Computed Poisson's ratio, elastic constant C33 and band gap across crystals that contain potassium

The table below lists the Poisson's ratio, elastic constant C33 and band gap of 10 crystals that contain potassium, all calculated with PBE in VASP 6.6.1. The band gaps here come from PBE, which usually underestimates them compared with measurement.

```
crystal  structure  Poisson's ratio  C33 (GPa)  band gap (eV)
KLiS      P6_3/mmc            0.209       39.0           2.72
KBiO3          R-3            0.306       63.7           1.19
KBiO2         R-3m            0.267      103.9           0.93
K2SnF6       P-3m1            0.332       35.1           5.12
K5Ca2P3     I4/mmm            0.240       38.2           0.50
KSrBr3      P4/mbm            0.322       47.5           3.97
KSrI3       P4/mbm            0.331       36.4           3.46
KSrCl3      P4/mbm            0.313       58.6           4.73
KTlI2       P4/mmm            0.316       31.0           2.60
KMgSb       P4/nmm            0.235       33.6           1.26
```

The elastic constant C33 spans from 31.0 GPa for KTlI2 up to 103.9 GPa for KBiO2. If you compare Poisson's ratio with elastic constant C33 row by row, no consistent trend shows up. The elastic constant C33 decreases step by step through KSrCl3 58.6 GPa, KSrBr3 47.5 GPa, KSrI3 36.4 GPa, a series in which only one element changes, down a single group.